The volume per atom and density of crystals that contain bismuth from calculations

For 11 crystals that contain bismuth, we compute the volume per atom and density with SevenNet-l3i5, using SevenNet 0.13.0, and collect the results in the table below. The column for mean atomic mass needs no calculation, since the formula alone determines it.

```
crystal	structure	mean atomic mass (u)	volume per atom (Å³)	density (g/cm³)
AuBi2	P6/mmm	204.98	28.499	11.943
Bi8TeSe3O8	C2/m	108.22	19.497	9.217
GaBiO3	Imma	65.34	12.086	8.978
TaBiO4	Pmn2_1	75.65	14.555	8.631
TiBiO3	cubic perovskite	60.97	12.320	8.217
KNaHf4Bi2O12	Pmm2	69.30	14.318	8.037
KBi2	cubic Laves	152.35	36.933	6.850
TaPb2BiS6	C2/m	99.67	25.593	6.467
Li2NbBiO6	P4/m	41.18	12.624	5.416
Al4In2BiAs4P	P3m1	73.10	26.575	4.568
Cs3Bi2Br9	P-3m1	109.70	42.374	4.299
```

Cs3Bi2Br9 has the largest volume per atom in the table (42.374 Å³), and GaBiO3 has the smallest volume per atom (12.086 Å³). As a rule, the table shows a higher mean atomic mass for crystals whose volume per atom is larger. The trend breaks for Li2NbBiO6 and GaBiO3. Although the volume per atom of Li2NbBiO6 is larger (12.624 Å³, compared with 12.086 Å³ for GaBiO3), the mean atomic mass of Li2NbBiO6 is lower (41.18 u, compared with 65.34 u).